Change in volume per atom, distance to the site's neighbours and gap between filled and empty levels across a set of point defects in crystals that contain niobium

The table gives calculated values of the change in volume per atom, distance to the site's neighbours and gap between filled and empty levels for 13 point defects in crystals that contain niobium. The calculations were done in the unnamed plane-wave code with r2SCAN.

```
crystal     crystal structure                      defect  change in volume (%)  mean distance to neighbours (Å)  gap between filled and empty levels (eV)
NbInO4                   P2/c   P-doped, cell of 24 atoms                   7.1                            2.398                                      1.27
NbAlO4                   C2/m  Cd-doped, cell of 36 atoms                   4.0                            2.161                                      0.56
Ba2LaNbO6                C2/m   S-doped, cell of 40 atoms                   2.8                            2.492                                      3.33
Nb2FePtSn2              I-42d  Tl-doped, cell of 24 atoms                   1.0                            2.915                                      0.00
LaYNb2O8                   C2                      10% Zr                   0.2                            2.017                                      0.02
NbN                    I4_1md  Ta-doped, cell of 36 atoms                   0.0                            2.219                                      0.53
Li2TaNbO6                  R3   W-doped, cell of 40 atoms                  -0.3                            1.946                                      0.00
LaNbO4                 I4_1/a  Ge-doped, cell of 48 atoms                  -0.5                            1.778                                      0.00
Nb3VC2                   P3m1                     12.5% N                  -0.5                            2.175                                      0.00
NbGa2SbO8                  Cm  Si-doped, cell of 48 atoms                  -0.5                            1.821                                      0.00
Ca2NbBiO6                Amm2   W-doped, cell of 40 atoms                  -0.9                            1.826                                      1.12
LiNbO3                    R3c  Rh-doped, cell of 40 atoms                  -1.2                            1.967                                      0.00
Nb2O5                    C2/c                     12.5% V                  -1.6                            1.927                                      2.61
```

As a rough trend, the change in volume per atom is larger for crystals whose distance to the site's neighbours is larger. An exception is Rh-doped LiNbO3: its distance to the site's neighbours is larger than that of Ge-doped LaNbO4 (1.967 Å against 1.778 Å), yet its change in volume per atom is smaller (-1.2 % against -0.5 %). The change in volume per atom ranges from -1.6 % for Nb2O5 with 12.5% V up to 7.1 % for P-doped NbInO4.